Each row is one of 8 crystals that contain cadmium. The columns give the band gap, mean nearest-neighbour distance and density. These are calculated values, obtained with r2SCAN+D4 in VASP 6.6.1.

```
crystal           band gap (eV)  mean nearest-neighbour distance (Å)  density (g/cm³)
CdCl2 (R-3m)              4.119                                 2.64            4.076
CsCdCO3F (P-6m2)          2.113                                 1.84            4.916
ZnCdSe2 (R3m)             1.215                                 2.49            5.481
Zn3CdTe2Se2 (Pm)          1.126                                 2.53            5.615
CdSe (NiAs type)          0.567                                 2.85            6.892
Cd4Se3S (P-43m)           1.140                                 2.59            5.374
NaCdCO3F (P-6m2)          2.929                                 1.72            3.909
CdTe (rock salt)          0.000                                 3.03            7.166
```

In most cases, the density is higher where the mean nearest-neighbour distance is larger. This is a tendency, not a rule. The trend does not hold for CdCl2 and ZnCdSe2. Mean nearest-neighbour distance: 2.64 Å for CdCl2, 2.49 Å for ZnCdSe2. Density: 4.076 g/cm³ for CdCl2, 5.481 g/cm³ for ZnCdSe2. So CdCl2 has the larger mean nearest-neighbour distance, but its density is lower. The largest mean nearest-neighbour distance belongs to CdTe (3.03 Å). The smallest mean nearest-neighbour distance belongs to NaCdCO3F (1.72 Å).